For 11 crystals of two elements, the maximum zone-centre phonon frequency without LO shift, shear modulus, Poisson's ratio and bulk modulus were calculated with optB86b-vdW, using VASP. The results are given in the following table.

```
crystal     structure  max. phonon at Γ, no LO shift (cm⁻¹)  shear modulus (GPa)  Poisson's ratio  bulk modulus (GPa)
CdSe      zinc blende                                   163                   14             0.37                49.2
ThBi        NiAs type                                   125                   25             0.34                69.6
LiGa            Fd-3m                                   359                   28             0.24                43.8
AlSb      zinc blende                                   309                   28             0.27                51.8
ThSn3      Cu3Au type                                   137                   33             0.31                73.6
SiGe      zinc blende                                   399                   54             0.21                76.0
Co2P     antifluorite                                   409                  114             0.29               232.1
AlN       zinc blende                                   649                  122             0.25               198.8
HfN         rock salt                                   503                  164             0.26               283.1
ScN         rock salt                                   304                  164             0.19               209.7
TaC         rock salt                                   550                  223             0.23               335.0
```

On the whole, the shear modulus increased with the maximum zone-centre phonon frequency without LO shift, so that crystals with a higher maximum zone-centre phonon frequency without LO shift mostly had a higher shear modulus. A comparison of SiGe and ScN gave a contrary result: SiGe had a higher maximum zone-centre phonon frequency without LO shift (399 cm⁻¹, against 304 cm⁻¹ for ScN), but its shear modulus was lower (54 GPa, against 164 GPa). A similar maximum zone-centre phonon frequency without LO shift did not imply a similar shear modulus: AlSb and ScN, with 309 cm⁻¹ and 304 cm⁻¹, had a shear modulus of 28 GPa and 164 GPa respectively. The 3 crystals that contain nitrogen had a mean maximum zone-centre phonon frequency without LO shift of 485 cm⁻¹, against 306 cm⁻¹ for the others. Among these crystals, ThBi had the lowest maximum zone-centre phonon frequency without LO shift (125 cm⁻¹) and AlN the highest (649 cm⁻¹).